The following 18 crystals of space group P-6m2 were calculated with PBEsol in Quantum ESPRESSO, and the table reports their mean nearest-neighbour distance and density.

| crystal | mean nearest-neighbour distance (Å) | density (g/cm³) |
|---|---|---|
| ZrTa2N3 | 2.22 | 12.363 |
| LiCuAu2Se2 | 2.66 | 10.527 |
| Ga5Hg | 2.93 | 8.056 |
| LiCuAg2Se2 | 2.66 | 7.538 |
| Al3Ir | 2.62 | 7.482 |
| In4SeSO4 | 2.31 | 6.964 |
| ZrTiNb | 2.78 | 6.901 |
| HgPb5Se2S4 | 2.82 | 6.715 |
| In2CdGeO6 | 1.99 | 6.522 |
| Sn2SbBr | 3.09 | 5.947 |
| Sc2TlP3 | 2.66 | 5.395 |
| ZrTi5 | 2.84 | 5.179 |
| NaGa2CuO4 | 1.96 | 5.173 |
| Ca4Sb2Se | 2.95 | 3.385 |
| RbLi2CuS2 | 2.75 | 3.247 |
| Na2LiCuS2 | 2.51 | 2.874 |
| BeSiN2 | 1.68 | 2.863 |
| K10BrN3 | 2.86 | 1.735 |

The mean nearest-neighbour distance is largest for Sn2SbBr and smallest for BeSiN2, with values of 3.09 Å and 1.68 Å respectively. In this set of crystals, the mean nearest-neighbour distance shows no clear dependence on the density.